**Data brief: degree of spin polarisation near the Fermi level and density of states near the Fermi level of crystals that contain oxygen**

The table lists the degree of spin polarisation near the Fermi level and density of states near the Fermi level of 12 crystals that contain oxygen, calculated with PBEsol in CP2K. The geometries used were relaxed with PBE in advance. Mean atomic masses are taken from the formulae, not from the calculations.

| crystal | degree of spin polarisation (%) | DOS within 0.2 eV of the Fermi level (states/eV per atom) | mean atomic mass (u) |
|---|---|---|---|
| Sr2RuPbO6 (I4/m) | 19.2 | 0.19 | 58 |
| Ba2CoMoO6 (Fm-3m) | 100.0 | 0.46 | 53 |
| LaRuBi2O6 (R3) | 97.4 | 0.49 | 75 |
| BaSrHfRuO6 (F-43m) | 94.1 | 0.27 | 60 |
| Li2NbOsO6 (R3) | 45.1 | 0.41 | 39 |
| Li2TaOsO6 (R3) | 35.8 | 0.31 | 48 |
| Ca2VMnO6 (P4/mmm) | 28.0 | 0.20 | 28 |
| Sr2ZrRuO6 (I4/m) | 97.2 | 0.26 | 46 |
| VO2 (I4_1/amd) | 99.2 | 0.65 | 28 |
| Sr2HfRuO6 (I4/m) | 97.1 | 0.28 | 55 |
| Y2TiNiO6 (P4/mmm) | 5.4 | 0.19 | 38 |
| MnFeO2 (I4_1/amd) | 55.3 | 0.59 | 36 |

The highest degree of spin polarisation near the Fermi level belongs to Ba2CoMoO6 and the lowest degree of spin polarisation near the Fermi level to Y2TiNiO6. Where the degree of spin polarisation near the Fermi level is higher, the density of states near the Fermi level is mostly higher too. For Sr2ZrRuO6 and Li2NbOsO6 the order is different: Sr2ZrRuO6 has the higher degree of spin polarisation near the Fermi level (97.2 % versus 45.1 %), while its density of states near the Fermi level (0.26 states/eV per atom) is lower than that of Li2NbOsO6 (0.41 states/eV per atom).